### Minimum optical phonon frequency, density and lattice parameter a of selected crystals with the half-Heusler structure

Using VASP at the PBEsol level, the minimum optical phonon frequency, density and lattice parameter a were obtained for 16 crystals with the half-Heusler structure. They are listed below.

```
crystal	min. optical phonon at Γ (cm⁻¹)	density (g/cm³)	a (Å)
ZrPdSi	228.3	6.8	6.0355
TiPdSn	193.5	7.9	6.1303
TaInPt	153.1	13.7	6.1915
HgPtSi	148.2	12.2	6.1280
VFeSi	243.9	5.7	5.3902
NaAgO	115.7	5.6	5.5850
CdPtSi	175.6	10.0	6.0605
ZrCoBi	178.7	10.3	6.1400
TiPtSn	184.1	10.3	6.1543
TiRhSb	208.7	8.1	6.0667
LiZnSb	153.6	5.1	6.3041
PtReSb	108.8	14.3	6.1571
TiNF	174.0	4.6	4.8746
CsKS	88.6	2.9	7.7424
CsKTe	77.9	3.2	8.5047
LuPtBi	120.9	13.6	6.5815
```

The extremes of density are PtReSb with 14.3 g/cm³ and CsKS with 2.9 g/cm³. Across this table, the lattice parameter a gives no clear guide to the density. TaInPt (6.1915 Å) and LiZnSb (6.3041 Å) are close in lattice parameter a. Their densities, 13.7 g/cm³ and 5.1 g/cm³, are not.